Table of bulk modulus and Debye temperature for crystals of space group Cm that contain platinum

What follows is a table of bulk modulus and Debye temperature for 10 crystals of space group Cm that contain platinum, computed with LAMMPS 22 Jul 2025 at the EAM level.

| crystal | bulk modulus (GPa) | elastic Debye temperature (K) |
|---|---|---|
| Ni2PdPt2 | 224 | 273.0 |
| Fe6CoNi2Pd2Pt | 149 | 308.7 |
| TaAgPt3 | 173 | 163.9 |
| NiPt3W | 234 | 214.7 |
| NiCu2Pt | 175 | 311.0 |
| NiCu3Pt2 | 170 | 270.9 |
| Cu3AgPt | 113 | 239.6 |
| CoNiPt2 | 222 | 269.1 |
| TiAu4Pt4 | 189 | 169.9 |
| Cu4AgPt | 97 | 221.0 |

There is no evident connection between the Debye temperature and the bulk modulus of the crystals listed here. The mean Debye temperature is 274.6 K among the 6 crystals that contain nickel and 198.6 K among the rest. The Debye temperature is highest for NiCu2Pt, with 311.0 K, and lowest for TaAgPt3, with 163.9 K.